## Table of maximum atomic spin moment and maximum gap near the Fermi level for point defects in crystals that contain scandium

In the table, 6 point defects in crystals that contain scandium are given with their maximum atomic spin moment and maximum gap near the Fermi level, which were obtained from r2SCAN+rVV10 calculations in the unnamed code. The crystal structures had been relaxed with PBEsol before these calculations.

| crystal | crystal structure | defect | max. spin moment of an atom (μB) | max. gap near the Fermi level (eV) |
|---|---|---|---|---|
| SrSc2ZrO6 | Pmc2_1 | Sc interstitial, cell of 41 atoms | 0.3 | 3.67 |
| Sc2Si2O7 | C2/m | Sc vacancy, cell of 32 atoms | 0.5 | 4.65 |
| ScGaIn2O6 | R3 | Hg-doped, cell of 40 atoms | 0.2 | 2.28 |
| ScAl3O6 | R3 | N-doped, cell of 40 atoms | 0.6 | 3.41 |
| ScTaPb2O6 | Amm2 | In-doped, cell of 40 atoms | 0.2 | 1.00 |
| LuScSi2O7 | C2 | P-doped, cell of 33 atoms | 0.3 | 2.47 |

Of all crystals in the table, In-doped ScTaPb2O6 has the smallest maximum gap near the Fermi level (1.00 eV) and the Sc vacancy in Sc2Si2O7 the largest (4.65 eV). In general, the maximum gap near the Fermi level is larger where the maximum atomic spin moment is larger. An exception is found for N-doped ScAl3O6 and the Sc interstitial in SrSc2ZrO6: the maximum atomic spin moment of N-doped ScAl3O6 is larger (0.6 μB against 0.3 μB), yet its maximum gap near the Fermi level is smaller (3.41 eV against 3.67 eV).